For 10 films that contain nickel, the mean nearest-neighbour distance and work function were calculated with PBEsol using the unnamed plane-wave code, and the results are collected in the table.

| crystal | crystal structure | film | mean nearest-neighbour distance (Å) | work function (eV) |
|---|---|---|---|---|
| Ni5As2P8(001) | – | 14 Å, As at the surface | 2.20 | 4.917 |
| In2Ni2Au(11-20) | P3m1 | 4.3 Å | 2.53 | 4.487 |
| NiTe(11-20) | NiAs type | 6.0 Å | 2.50 | 4.704 |
| Y2CoNiGe(100) | – | 8 Å, Co at the surface | 2.52 | 3.593 |
| Ni3C(10-10) | R-3c | 5.2 Å | 1.80 | 4.950 |
| Ni3SiGe2(001) | – | 9 Å, Si at the surface | 2.29 | 4.443 |
| Sc5NiAg2Au2(110) | – | 9 Å, Au at the surface | 2.72 | 3.537 |
| AlNiCu2(110) | F-43m | 10.1 Å | 2.43 | 4.909 |
| AlNi3Ge2(001) | – | 9 Å, Al at the surface | 2.32 | 4.083 |
| NiSi(001) | P2_13 | 11.2 Å | 2.31 | 4.782 |

On the whole, the mean nearest-neighbour distance was smaller where the work function was larger, although the tendency was not strict. Against this tendency, AlNiCu2(110) had a larger work function than Ni3SiGe2(001) (4.909 eV against 4.443 eV) but a mean nearest-neighbour distance that was larger (2.43 Å against 2.29 Å).